**Crystals of space group P4/mmm that contain oxygen: formation energy, density of states near the Fermi level, density and mean nearest-neighbour distance**

Below are formation energy, density of states near the Fermi level, density and mean nearest-neighbour distance of 19 crystals of space group P4/mmm that contain oxygen, calculated with PBEsol using GPAW.

```
crystal,formation energy (eV/atom),DOS within 0.2 eV of the Fermi level (states/eV per atom),density (g/cm³),mean nearest-neighbour distance (Å)
Ba2TaIrO6,-2.39,0.270,9.3,2.1552
ZrTi2PbO6,-2.46,0.320,7.1,2.0737
Ca2TaSnO6,-2.44,0.433,6.0,2.1673
Ba2CuHgO4,-1.66,0.088,7.0,2.1458
BaSrCo2O6,-1.73,0.697,6.4,2.0736
La2NbZnO6,-2.74,0.378,7.0,2.1090
TiCdTeO2,-1.46,0.225,6.2,2.2621
KVO2,-0.97,0.682,4.1,2.2332
NaLaNb2O6,-2.80,0.275,5.8,2.1468
Ba2HfNbO6,-3.16,0.232,7.6,2.2184
Ba2ZrNbO6,-3.15,0.215,6.6,2.2184
LuTi2BiO6,-2.47,0.590,8.1,2.0918
Ba2TaSbO6,-2.51,0.119,7.5,2.2245
MgTiIn2O6,-1.70,0.232,5.8,2.0218
Ca2FeCuO4,-1.92,0.425,4.7,2.0436
ScTaCd2O6,-2.10,0.166,7.1,2.0925
Al2SnPbO6,-1.90,0.241,7.6,2.0026
TiNbPb2O6,-2.23,0.243,8.6,2.1314
BaSrPb2O6,-1.72,0.267,8.0,2.2927
```

Density of states near the Fermi level ranges from 0.088 states/eV per atom for Ba2CuHgO4 up to 0.697 states/eV per atom for BaSrCo2O6. The density of states near the Fermi level and the density of these crystals vary independently, as far as the table shows.